**Computed maximum gap near the Fermi level, substitution energy and change in volume per atom in point defects in crystals that contain oxygen**

In this table you will find 7 point defects in crystals that contain oxygen. I computed their maximum gap near the Fermi level, substitution energy and change in volume per atom with vdW-DF3-opt2, running Quantum ESPRESSO.

| crystal | crystal structure | defect | max. gap near the Fermi level (eV) | substitution energy (eV) | change in volume (%) |
|---|---|---|---|---|---|
| TiO2 | I4_1/amd | Pt-doped, cell of 30 atoms | 1.7 | 8.986 | 0.9 |
| ZnO | wurtzite | Ta-doped, cell of 36 atoms | 0.6 | 0.661 | 4.7 |
| AlAgO2 | P6_3/mmc | Au-doped, cell of 32 atoms | 1.2 | 0.173 | 0.1 |
| LiTaO3 | R3c | B-doped, cell of 40 atoms | 3.5 | 4.005 | -0.9 |
| In2Ge2O7 | C2/m | Si-doped, cell of 33 atoms | 2.0 | -3.688 | -2.0 |
| SrTiO3 | I4/mcm | Cu-doped, cell of 40 atoms | 1.3 | 9.665 | -0.5 |
| SrO | rock salt | Ca-doped, cell of 32 atoms | 3.3 | -0.247 | -1.2 |

Where the change in volume per atom is larger, the maximum gap near the Fermi level is mostly smaller. I would point to B-doped LiTaO3 and Si-doped In2Ge2O7 as a case that goes against this. Although B-doped LiTaO3 has the larger change in volume per atom (-0.9 %, compared with -2.0 %), its maximum gap near the Fermi level (3.5 eV) is larger than that of Si-doped In2Ge2O7 (2.0 eV). At one end of the range in change in volume per atom stands Ta-doped ZnO with 4.7 %, at the other Si-doped In2Ge2O7 with -2.0 %.